Crystals of space group P2/m that contain carbon: density of states near the Fermi level, lattice parameter c, mean nearest-neighbour distance and lattice parameter b

This table gives calculated density of states near the Fermi level, lattice parameter c, mean nearest-neighbour distance and lattice parameter b for 7 crystals of space group P2/m that contain carbon. The method is LDA, and the calculations were done in VASP.

| crystal | DOS within 0.2 eV of the Fermi level (states/eV per atom) | c (Å) | mean nearest-neighbour distance (Å) | b (Å) |
|---|---|---|---|---|
| ReMoTe2C2 | 0.47 | 6.1820 | 2.2374 | 3.151 |
| ZrNbC | 0.65 | 5.4691 | 2.1800 | 3.221 |
| ReMoSe2C2 | 0.38 | 5.8853 | 2.1725 | 3.068 |
| TaNbC | 0.34 | 5.3496 | 2.1690 | 3.090 |
| ReMoC2S2 | 0.38 | 5.6968 | 2.1303 | 3.015 |
| NbVC | 0.41 | 5.0897 | 2.0459 | 3.016 |
| NbCrC | 0.65 | 5.0612 | 2.0000 | 2.959 |

The lattice parameter c of NbVC is 5.0897 Å, close to the 5.0612 Å of NbCrC. The density of states near the Fermi level, however, is 0.41 states/eV per atom for NbVC and 0.65 states/eV per atom for NbCrC. Between the lattice parameter c and the density of states near the Fermi level, this table shows no clear connection.

These results say nothing about whether each crystal can actually be made. Some are known only from calculations.